# Computed formation energy, mean nearest-neighbour distance and density of crystals that contain oxygen

Using SIESTA and vdW-DF, we determined the formation energy, mean nearest-neighbour distance and density of 13 crystals that contain oxygen. The table summarizes these results.

| crystal | formation energy (eV/atom) | mean nearest-neighbour distance (Å) | density (g/cm³) |
|---|---|---|---|
| CsRbK2Br2N2O16 (C222) | −0.46 | 1.7846 | 3.0 |
| MgAl2O4 (Imma) | −3.11 | 1.8758 | 3.4 |
| SiO2 (I4_1/amd) | −2.51 | 1.7840 | 3.7 |
| Zr2N2O (I4/mmm) | −2.40 | 2.0670 | 4.1 |
| TiVO4 (Pmn2_1) | −2.93 | 1.9161 | 4.2 |
| Ge2N2O (Cmc2_1) | −0.46 | 1.8462 | 4.3 |
| HfWO5 (I4mm) | −2.77 | 1.8887 | 5.3 |
| Ti2GePbO6 (I4mm) | −2.48 | 1.9794 | 5.4 |
| Ba2ZrTiO6 (P4/mmm) | −3.58 | 2.2178 | 5.8 |
| Zr3HfO8 (P-4m2) | −3.66 | 2.0873 | 6.7 |
| SrHfO3 (I4/mcm) | −3.69 | 2.2177 | 7.3 |
| LaLuO3 (I4/mcm) | −3.62 | 2.2673 | 7.8 |
| ScTaPb2O6 (Amm2) | −2.57 | 2.0889 | 8.3 |

The calculations placed ScTaPb2O6 at the top of the range in density, with 8.3 g/cm³, and CsRbK2Br2N2O16 at the bottom, with 3.0 g/cm³. Crystals with a higher density mostly showed a larger mean nearest-neighbour distance as well.

Against this tendency, the density of HfWO5 (5.3 g/cm³) exceeded that of Zr2N2O (4.1 g/cm³), while the mean nearest-neighbour distance of HfWO5, at 1.8887 Å, was smaller than that of Zr2N2O, at 2.0670 Å. The 3 crystals that contain nitrogen had a mean density of 3.8 g/cm³, compared with 5.8 g/cm³ for the others.